Films that contain cadmium: minimum direct gap, ionisation energy and electron affinity

Here you find 11 films that contain cadmium with their minimum direct gap, ionisation energy and electron affinity, all calculated with PBEsol using GPAW 26.7.0. For the structures themselves I relied on a prior relaxation with r2SCAN.

| crystal | crystal structure | film | minimum direct gap (eV) | ionisation energy (eV) | electron affinity (eV) |
|---|---|---|---|---|---|
| CdTiO3(10-11) | R-3 | 17.4 Å | 2.7 | 6.174 | 3.542 |
| ZnBeCdSe3(11-20) | P3m1 | 4.0 Å | 2.7 | 6.006 | 3.321 |
| Cd4TeSeS2(010) | Cm | 4.3 Å | 2.4 | 5.923 | 3.480 |
| MgCd5SeS5(10-10) | P31m | 6.2 Å | 2.2 | 6.185 | 4.031 |
| Zn2CdS3(100) | Cmc2_1 | 11.9 Å | 2.1 | 6.292 | 4.142 |
| Cd2TeSe(11-20) | P3m1 | 6.7 Å | 1.7 | 5.642 | 3.914 |
| Cd3Se2S(100) | Imm2 | 6.5 Å | 1.6 | 5.753 | 4.165 |
| Cd3SeS2(100) | Imm2 | 8.4 Å | 1.6 | 5.963 | 4.388 |
| Cd3TeSeS(100) | Imm2 | 6.5 Å | 1.3 | 5.405 | 4.135 |
| Cd3TeSe2(10-10) | P6_3mc | 11.4 Å | 0.9 | 5.387 | 4.472 |
| KCdSb(100) | P4/nmm | 4.8 Å | 0.5 | 2.886 | 2.391 |

Crystals with a larger minimum direct gap mostly have a higher ionisation energy as well. Compare ZnBeCdSe3(11-20) with Zn2CdS3(100): with minimum direct gap values of 2.7 eV and 2.1 eV, the minimum direct gap of ZnBeCdSe3(11-20) is larger. Its ionisation energy, however, is lower, at 6.006 eV against 6.292 eV.